Calculated mean nearest-neighbour distance and density of crystals of four elements

For 10 crystals of four elements, we calculated mean nearest-neighbour distance and density with r2SCAN in the unnamed code. The results are in the table.

```json
[
  {"crystal": "Tl2Cd2CuO6 (I4/mmm)", "mean nearest-neighbour distance (Å)": 2.0764, "density (g/cm³)": 8.92},
  {"crystal": "CaCuAuSn2 (Cm)", "mean nearest-neighbour distance (Å)": 2.7469, "density (g/cm³)": 7.81},
  {"crystal": "TiTa2NbO8 (C2/m)", "mean nearest-neighbour distance (Å)": 2.0095, "density (g/cm³)": 7.59},
  {"crystal": "TiAlCoRu (F-43m)", "mean nearest-neighbour distance (Å)": 2.5618, "density (g/cm³)": 7.53},
  {"crystal": "AlInTlAs3 (Cm)", "mean nearest-neighbour distance (Å)": 2.5289, "density (g/cm³)": 5.84},
  {"crystal": "GaB2Sb2As (P3m1)", "mean nearest-neighbour distance (Å)": 2.2508, "density (g/cm³)": 5.72},
  {"crystal": "Co2NiRuSi8 (Cmmm)", "mean nearest-neighbour distance (Å)": 2.3120, "density (g/cm³)": 5.28},
  {"crystal": "SrCa5Nb2O8 (I4/mmm)", "mean nearest-neighbour distance (Å)": 2.3317, "density (g/cm³)": 4.77},
  {"crystal": "BaTiS2O (P4/mmm)", "mean nearest-neighbour distance (Å)": 2.4015, "density (g/cm³)": 4.58},
  {"crystal": "RbZn2AsSe (I-4m2)", "mean nearest-neighbour distance (Å)": 2.5741, "density (g/cm³)": 4.32}
]
```

Sorted by mean nearest-neighbour distance, the crystals show no clear pattern in density.

Whether every crystal here can be made is not clear from these calculations. Some are hypothetical.